Below are the minimum direct gaps of 8 crystals of three elements. These were computed, not measured. We used PBE+D3 as run in GPAW. The crystal structures had been relaxed with PBE before these calculations. The mean atomic mass in the table followed directly from each formula.

| crystal | structure | minimum direct gap (eV) | mean atomic mass (u) |
|---|---|---|---|
| Al5GaN6 | P31m | 3.647 | 24.1 |
| Si2GeN4 | Pm | 3.612 | 26.4 |
| SnC2O6 | C222 | 2.146 | 26.5 |
| MgSbF5 | P2_1/c | 4.224 | 34.4 |
| Al6As5P | Cm | 1.717 | 47.3 |
| GaIn3S6 | R3 | 0.377 | 60.7 |
| CuBiS2 | Pnma | 0.653 | 84.2 |
| ZnHg2Te3 | C2 | 0.897 | 141.6 |

Mean atomic mass and minimum direct gap tended to move in opposite directions. A higher mean atomic mass usually came with a smaller minimum direct gap. MgSbF5 went against this. Its mean atomic mass was higher than that of Si2GeN4 (34.4 u against 26.4 u). Yet its minimum direct gap was larger: 4.224 eV against 3.612 eV. ZnHg2Te3 and GaIn3S6 also broke the trend. The mean atomic mass of ZnHg2Te3 was 141.6 u, and that of GaIn3S6 was 60.7 u. So ZnHg2Te3 had the higher mean atomic mass. Even so, its minimum direct gap of 0.897 eV was larger than the 0.377 eV of GaIn3S6. Of all the crystals, MgSbF5 reached the largest minimum direct gap: 4.224 eV. GaIn3S6 had the smallest minimum direct gap: 0.377 eV.